Calculated formation energy, density, band gap and lattice parameter c for crystals of space group I-4m2 that contain arsenic

The table below lists the formation energy, density, band gap and lattice parameter c of 8 crystals of space group I-4m2 that contain arsenic, calculated with PW91 in GPAW.

| crystal | formation energy (eV/atom) | density (g/cm³) | band gap (eV) | c (Å) |
|---|---|---|---|---|
| Al3As2P | −0.574 | 3.209 | 1.5 | 16.95 |
| Al3SbAs2 | −0.397 | 3.820 | 1.1 | 17.65 |
| Ga3As2P | −0.366 | 4.698 | 0.5 | 17.03 |
| Al2InSb2As | −0.240 | 4.582 | 0.3 | 18.51 |
| Al3As2N | −0.520 | 3.729 | 0.2 | 15.42 |
| In3As2P | −0.253 | 5.144 | 0.0 | 18.24 |
| Ga3SbAs2 | −0.270 | 5.153 | 0.0 | 17.70 |
| In3SbAs2 | −0.199 | 5.421 | 0.0 | 18.88 |

Of all crystals listed, In3SbAs2 shows the largest lattice parameter c (18.88 Å). At the other end of the range stands Al3As2N, with 15.42 Å. The lattice parameter c and the formation energy show a broad tendency to go together. Crystals with a larger lattice parameter c mostly also have a higher formation energy. The trend does not hold for all pairs. The lattice parameter c of Al3As2P is larger than that of Al3As2N (16.95 Å against 15.42 Å), but its formation energy is lower (−0.574 eV/atom against −0.520 eV/atom). The band gaps reported here are from PW91, which usually gives smaller values than measurement. As is usual for PW91, the volumes are expected to be slightly larger than measured ones and the densities slightly smaller.